Calculated effective electron mass and volume per atom for 10 crystals that contain oxygen. Method: LDA. Code: GPAW.

```
crystal            electron mass (mₑ)  volume per atom (Å³)
Al2Si2O7 (Fd-3m)                 0.38                   8.2
NbGaO4 (P2/c)                    0.99                  10.4
AlSbO3 (P4mm)                    0.32                  11.1
LuVO4 (I4_1/amd)                 1.01                  12.2
GeO (P4/nmm)                     0.28                  13.0
GaBiO3 (P6_3/mmc)                0.31                  13.2
Zr2SnPbO6 (Pmm2)                 0.34                  13.8
BiClO (P4/nmm)                   0.34                  17.7
SnO2 (P2_13)                     0.39                  19.1
TiO2 (P6_222)                    1.13                  19.2
```

Largest value of effective electron mass is for TiO2 (1.13 mₑ). Smallest is for GeO (0.28 mₑ). No clear link between effective electron mass and volume per atom in this table.